For 11 crystals that contain potassium, the table shows the maximum zone-centre phonon frequency without LO shift, bulk modulus and elastic constant C44. These were obtained from PBEsol calculations in VASP.

<table>
<tr><th>crystal</th><th>structure</th><th>max. phonon at Γ, no LO shift (cm⁻¹)</th><th>bulk modulus (GPa)</th><th>C44 (GPa)</th></tr>
<tr><td>KHCl2</td><td>I4/mcm</td><td>991.44</td><td>15.6</td><td>6.42</td></tr>
<tr><td>KLaHf2O6</td><td>P4/mmm</td><td>785.23</td><td>179.4</td><td>76.67</td></tr>
<tr><td>KScO2</td><td>R-3m</td><td>520.33</td><td>106.8</td><td>48.69</td></tr>
<tr><td>KSrIn3P4</td><td>P-43m</td><td>377.56</td><td>42.7</td><td>4.78</td></tr>
<tr><td>K2ZnCdP2</td><td>P-6m2</td><td>333.34</td><td>37.1</td><td>15.95</td></tr>
<tr><td>K4SnTe4</td><td>P-43m</td><td>182.53</td><td>13.3</td><td>4.01</td></tr>
<tr><td>K2HgSnTe4</td><td>I-42m</td><td>182.22</td><td>18.9</td><td>6.92</td></tr>
<tr><td>KYTe2</td><td>R-3m</td><td>181.95</td><td>30.1</td><td>20.15</td></tr>
<tr><td>K3Bi</td><td>P6_3/mmc</td><td>124.49</td><td>11.7</td><td>4.48</td></tr>
<tr><td>K3Sb</td><td>Fm-3m</td><td>116.42</td><td>14.5</td><td>15.34</td></tr>
<tr><td>KI</td><td>rock salt</td><td>99.19</td><td>12.2</td><td>3.48</td></tr>
</table>

The table shows a link between the two properties. A higher bulk modulus mostly comes with a higher elastic constant C44. KSrIn3P4 does not fit the pattern when set beside K3Sb. Its bulk modulus is higher (42.7 GPa against 14.5 GPa). Its elastic constant C44 is lower (4.78 GPa against 15.34 GPa). The bulk modulus of KLaHf2O6 is 179.4 GPa, the highest in the table. The bulk modulus of K3Bi is 11.7 GPa, the lowest.